**Calculated values of longitudinal speed of sound, transverse speed of sound, mean nearest-neighbour distance and elastic constant C44 for crystals that contain sulfur**

The following table holds the longitudinal speed of sound, transverse speed of sound, mean nearest-neighbour distance and elastic constant C44 of 9 crystals that contain sulfur. Each value was obtained from a PBEsol+D3 calculation in SIESTA.

<table>
<tr><th>crystal</th><th>longitudinal speed of sound (km/s)</th><th>transverse speed of sound (km/s)</th><th>mean nearest-neighbour distance (Å)</th><th>C44 (GPa)</th></tr>
<tr><td>Li2S (antifluorite)</td><td>7.4</td><td>4.55</td><td>2.4361</td><td>36</td></tr>
<tr><td>ZnS (zinc blende)</td><td>6.0</td><td>3.03</td><td>2.3165</td><td>54</td></tr>
<tr><td>AlAgS2 (I-42d)</td><td>5.1</td><td>2.13</td><td>2.3157</td><td>23</td></tr>
<tr><td>MgCdS2 (R3m)</td><td>4.9</td><td>2.15</td><td>2.4613</td><td>14</td></tr>
<tr><td>Zn4TeS3 (P3m1)</td><td>4.8</td><td>2.31</td><td>2.3310</td><td>20</td></tr>
<tr><td>Zn3Te2S (I-4m2)</td><td>4.3</td><td>2.08</td><td>2.4651</td><td>32</td></tr>
<tr><td>Mg3Te2S (I-4m2)</td><td>4.3</td><td>1.91</td><td>2.6185</td><td>18</td></tr>
<tr><td>Li2CdSnS4 (I-42m)</td><td>4.3</td><td>2.11</td><td>2.3890</td><td>21</td></tr>
<tr><td>CdHgSeS (P3m1)</td><td>3.6</td><td>1.42</td><td>2.5252</td><td>12</td></tr>
</table>

At 2.6185 Å, the mean nearest-neighbour distance of Mg3Te2S is the largest in the table. At the other end stands AlAgS2, with 2.3157 Å. Where the mean nearest-neighbour distance is larger, the transverse speed of sound is usually lower. The tendency does not hold for Li2S and AlAgS2. Although the mean nearest-neighbour distance is larger for Li2S, at 2.4361 Å compared with 2.3157 Å, its transverse speed of sound of 4.55 km/s is higher than the 2.13 km/s of AlAgS2.